**Computed density of states near the Fermi level and degree of spin polarisation near the Fermi level for crystals of four elements**

For 11 crystals of four elements, the density of states near the Fermi level and degree of spin polarisation near the Fermi level have been calculated with SCAN, using VASP. The results are collected in the table below. All calculations start from structures that had previously been relaxed with PBEsol. The mean atomic mass is included for reference. It is obtained from the formula and does not depend on the calculations.

\begin{tabular}{lrrr}
\hline
crystal & DOS within 0.2 eV of the Fermi level (states/eV per atom) & mean atomic mass (u) & degree of spin polarisation (\%) \\
\hline
SrCoNO2 (P4/mmm) & 0.35 & 39 & 4.1 \\
Pt2Re2SnSb (R3m) & 0.69 & 167 & 5.1 \\
SrHfFe4Ge4 (C2/m) & 0.54 & 78 & 21.6 \\
Hf2VRu3Si3 (Amm2) & 0.45 & 88 & 26.6 \\
Fe2PtRhB4 (Pm) & 0.36 & 57 & 30.3 \\
NbFeSe2O2 (Cmmm) & 0.35 & 56 & 46.0 \\
TiFeBi2O6 (C2/m) & 0.35 & 62 & 47.9 \\
MnFeNiPt (Pmmm) & 0.82 & 91 & 49.2 \\
Sr2TaRuO6 (P4/mmm) & 0.18 & 55 & 84.2 \\
KVCu3S4 (P-43m) & 0.43 & 45 & 100.0 \\
Ti2MnCoO6 (R3) & 0.34 & 31 & 100.0 \\
\hline
\end{tabular}

The highest density of states near the Fermi level in the table belongs to MnFeNiPt (0.82 states/eV per atom), the lowest to Sr2TaRuO6 (0.18 states/eV per atom). In general, the higher the density of states near the Fermi level, the higher the mean atomic mass, with some exceptions. One departure from the trend concerns KVCu3S4 and TiFeBi2O6. With a density of states near the Fermi level of 0.43 states/eV per atom, KVCu3S4 lies above TiFeBi2O6 at 0.35 states/eV per atom, but its mean atomic mass, 45 u, is lower than that of TiFeBi2O6, 62 u. Another exception concerns SrCoNO2 and Sr2TaRuO6. With a density of states near the Fermi level of 0.35 states/eV per atom, SrCoNO2 exceeds Sr2TaRuO6 (0.18 states/eV per atom) in this respect, but its mean atomic mass (39 u) is lower than that of Sr2TaRuO6 (55 u). Averaged over the 3 crystals that contain platinum, the density of states near the Fermi level is 0.62 states/eV per atom. For the remaining crystals the mean is 0.37 states/eV per atom.